Calculated density of states near the Fermi level and substitution energy for carbon-doped crystals

Calculations with r2SCAN in GPAW 26.7.0 gave the density of states near the Fermi level and substitution energy listed here. The table holds 7 carbon-doped crystals.

| crystal | crystal structure | defect | DOS within 0.4 eV of the Fermi level (states/eV per atom) | substitution energy (eV) |
|---|---|---|---|---|
| WN | WC type | C-doped, cell of 36 atoms | 0.5 | -0.634 |
| CaN2 | I4/mmm | C-doped, cell of 24 atoms | 0.4 | -0.087 |
| TiTaWN3 | P3m1 | C-doped, cell of 24 atoms | 0.3 | 0.549 |
| TaMoN | P4/nmm | C-doped, cell of 24 atoms | 0.3 | 1.011 |
| ZnSnAs2 | R3m | C-doped, cell of 28 atoms | 0.2 | 2.974 |
| In3As2N | P3m1 | C-doped, cell of 24 atoms | 0.1 | 1.601 |
| InB2As2P | P3m1 | C-doped, cell of 24 atoms | 0.1 | 2.951 |

There is a tendency here. A higher substitution energy mostly means a lower density of states near the Fermi level. The tendency does not hold for C-doped ZnSnAs2 and C-doped In3As2N. The substitution energy is 2.974 eV for C-doped ZnSnAs2 and 1.601 eV for C-doped In3As2N. The density of states near the Fermi level is 0.2 states/eV per atom for C-doped ZnSnAs2 and 0.1 states/eV per atom for C-doped In3As2N, so higher for C-doped ZnSnAs2. The substitution energy ranges from -0.634 eV for C-doped WN to 2.974 eV for C-doped ZnSnAs2.

All defects here are neutral. The energies refer to exchanging atoms with the pure elements.